The following table contains 16 crystals of space group P-6m2. For each, the density and volume per atom were computed with r2SCAN in VASP.

| crystal | density (g/cm³) | volume per atom (Å³) |
|---|---|---|
| PdRu | 12.079 | 14.3 |
| InAg2Au | 11.634 | 18.8 |
| NiRu2Mo | 11.001 | 13.5 |
| In3Ni8Bi | 10.111 | 14.0 |
| Cu3Mo | 9.278 | 12.8 |
| In3Ni6Cu2Ag | 8.290 | 15.5 |
| Mg2Cd3Ag3 | 7.784 | 18.9 |
| Nb2CrN3 | 7.747 | 10.0 |
| RbIn6Ni4 | 7.735 | 19.7 |
| Nb4C3N | 7.692 | 11.4 |
| ZnCd5O6 | 6.712 | 14.9 |
| Ga2InCuO4 | 6.699 | 11.8 |
| KHgCO3F | 5.113 | 14.8 |
| Sc2GaN3 | 4.391 | 12.7 |
| HfGeO4 | 3.477 | 25.1 |
| MgSc2C2 | 2.930 | 15.7 |

At the two ends of the range in volume per atom are Nb2CrN3, with 10.0 Å³, and HfGeO4, with 25.1 Å³. For the crystals listed, the volume per atom gives no reliable indication of the density.

The relation used here is that density is the mean atomic mass over the volume per atom. A factor of 1.6605 converts the result from u per Å³ to g/cm³. Although the volume per atom is almost identical for Cu3Mo (12.8 Å³) and Sc2GaN3 (12.7 Å³), the density is 9.278 g/cm³ for the former and 4.391 g/cm³ for the latter.